Results for crystals of two elements: mean nearest-neighbour distance, shear modulus, formation energy and bulk modulus

The table below lists the mean nearest-neighbour distance, shear modulus, formation energy and bulk modulus of 12 crystals of two elements, calculated with SevenNet-l3i5 in SevenNet 0.13.0.

```
crystal	mean nearest-neighbour distance (Å)	shear modulus (GPa)	formation energy (eV/atom)	bulk modulus (GPa)
Ge3N4 (Fd-3m)	1.95	136.9	0.02	217
Ni3Ir (Cu3Au type)	2.54	95.8	0.05	254
BAs (zinc blende)	2.09	58.4	-0.03	126
Co4Pd (Cmcm)	2.41	52.8	0.01	210
FeSi (CsCl type)	2.40	49.7	-0.49	228
Co2Cu3 (R-3m)	2.49	48.0	0.02	184
GaAs (zinc blende)	2.49	29.2	-0.35	60
PbS (rock salt)	3.00	25.0	-0.54	53
MnAg3 (Cu3Au type)	2.90	23.8	0.16	102
CuAu3 (Cu3Au type)	2.87	23.2	-0.02	136
Cd7Pd3 (Im-3m)	2.80	10.2	-0.23	65
Sr5Ca3 (I4/mmm)	4.12	5.9	0.01	14
```

Of the crystals listed, Sr5Ca3 has the largest mean nearest-neighbour distance (4.12 Å) and Ge3N4 the smallest (1.95 Å). The mean nearest-neighbour distance and the shear modulus broadly move in opposite directions: crystals with a larger mean nearest-neighbour distance mostly show a lower shear modulus. The tendency does not hold for Ni3Ir and FeSi. The mean nearest-neighbour distance is 2.54 Å for Ni3Ir and 2.40 Å for FeSi, while the shear modulus is 95.8 GPa and 49.7 GPa respectively, so the shear modulus of Ni3Ir is higher.